We calculate the defect formation energy and maximum gap near the Fermi level of 6 potassium vacancies with PBE, using CP2K, and collect the results in the table below.

```
crystal	crystal structure	defect	defect formation energy (eV)	max. gap near the Fermi level (eV)
KCl	Immm	K vacancy, −1% biaxial strain in the (110) plane, cell of 31 atoms	1.091	5.16
KAuF4	I4/mcm	K vacancy, cell of 23 atoms	6.292	2.37
KNbO3	Amm2	K vacancy, cell of 29 atoms	4.401	2.18
KInS2	R-3m	K vacancy, cell of 27 atoms	3.019	1.90
KPt2Se3	R-3m	K vacancy, cell of 23 atoms	2.719	0.87
KScTeS	R3m	K vacancy, cell of 27 atoms	1.821	0.80
```

At the top of the range for defect formation energy stands the K vacancy in KAuF4 with 6.292 eV. At the bottom stands the K vacancy in KCl with 1.091 eV. Sorting by defect formation energy does not bring the maximum gap near the Fermi level values into any clear order.

All defects here carry no charge. We take their energies for atoms exchanged with the pure elements.